# Calculated distance to the site's neighbours and substitution energy for point defects in crystals that contain tellurium

For 9 point defects in crystals that contain tellurium, the table gives the distance to the site's neighbours and substitution energy as calculated with rev-vdW-DF2 in CP2K.

<table>
<tr><th>crystal</th><th>crystal structure</th><th>defect</th><th>mean distance to neighbours (Å)</th><th>substitution energy (eV)</th></tr>
<tr><td>Ge2Sb2Te5</td><td>P-3m1</td><td>Lu-doped, cell of 36 atoms</td><td>3.040</td><td>-2.80</td></tr>
<tr><td>SnBiSbTe4</td><td>R3m</td><td>Zr-doped, cell of 28 atoms</td><td>2.969</td><td>-1.12</td></tr>
<tr><td>PtTeS</td><td>P-3m1</td><td>Bi-doped, cell of 24 atoms</td><td>2.812</td><td>0.22</td></tr>
<tr><td>SnSb2Te4</td><td>R-3m</td><td>Ga-doped, cell of 28 atoms</td><td>3.110</td><td>0.23</td></tr>
<tr><td>Cd2TeS</td><td>P3m1</td><td>In-doped, +3% biaxial strain in the (0001) plane, cell of 36 atoms</td><td>2.759</td><td>0.44</td></tr>
<tr><td>HfTe2</td><td>CdI2 type</td><td>As-doped, cell of 27 atoms</td><td>2.635</td><td>0.68</td></tr>
<tr><td>TiTe2</td><td>CdI2 type</td><td>Ta-doped, cell of 27 atoms</td><td>2.806</td><td>1.32</td></tr>
<tr><td>ScInTe3</td><td>Cmc2_1</td><td>Bi-doped, cell of 30 atoms</td><td>3.038</td><td>1.60</td></tr>
<tr><td>PbTe</td><td>rock salt</td><td>Au-doped, cell of 32 atoms</td><td>3.084</td><td>1.91</td></tr>
</table>

Looking at the distance to the site's neighbours column, the largest value belongs to Ga-doped SnSb2Te4 (3.110 Å) and the smallest to As-doped HfTe2 (2.635 Å). No clear connection between distance to the site's neighbours and substitution energy appears among the crystals listed.